### Crystals that contain tellurium: formation energy, mean nearest-neighbour distance, Young's modulus and Debye temperature

The following table contains formation energy, mean nearest-neighbour distance, Young's modulus and Debye temperature for 17 crystals that contain tellurium. The values were calculated with VASP at the r2SCAN level.

| crystal | structure | formation energy (eV/atom) | mean nearest-neighbour distance (Å) | Young's modulus (GPa) | elastic Debye temperature (K) |
|---|---|---|---|---|---|
| Pb4Te3Se | Pmmm | -0.54 | 3.192 | 66.58 | 187.31 |
| CdPb2Te3 | P-3m1 | -0.47 | 3.161 | 47.90 | 159.72 |
| Pb4TeS3 | Pm-3m | -0.57 | 3.065 | 75.93 | 214.76 |
| ScInTe2 | R-3m | -1.00 | 3.061 | 55.90 | 212.37 |
| Sn4TeSe3 | Cmmm | -0.36 | 3.022 | 76.25 | 241.84 |
| Ag2Te | P2_1/c | -0.09 | 2.865 | 43.20 | 162.85 |
| CdHg4Te5 | Imm2 | -0.26 | 2.844 | 36.99 | 140.01 |
| Cd4Te3Se | P-4m2 | -0.60 | 2.781 | 38.75 | 165.69 |
| Cd4Te3Se | Amm2 | -0.60 | 2.752 | 38.66 | 165.42 |
| AlCdAgHgTe4 | I-4 | -0.41 | 2.709 | 41.79 | 167.63 |
| InCdAsTe | R3m | -0.44 | 2.686 | 53.02 | 199.27 |
| In4CuAgAs2Te4 | C222 | -0.37 | 2.637 | 53.33 | 198.65 |
| Cd2TeS | P3m1 | -0.63 | 2.625 | 40.60 | 180.97 |
| Cd2TeS | Pmn2_1 | -0.65 | 2.620 | 42.33 | 184.63 |
| NbCu3Te4 | I-42m | -0.16 | 2.588 | 36.11 | 163.48 |
| Cu2HgSiTe3S | Cm | -0.22 | 2.416 | 62.86 | 221.77 |
| Ga2TeSeS | Cc | -0.66 | 2.388 | 51.03 | 233.92 |

The Young's modulus ranges from 36.11 GPa for NbCu3Te4 to 76.25 GPa for Sn4TeSe3. The Young's modulus is mostly higher where the Debye temperature is higher. An exception is formed by Ga2TeSeS and Pb4Te3Se: the Debye temperature of Ga2TeSeS (233.92 K) is higher than that of Pb4Te3Se (187.31 K), yet its Young's modulus (51.03 GPa) is lower than that of Pb4Te3Se (66.58 GPa).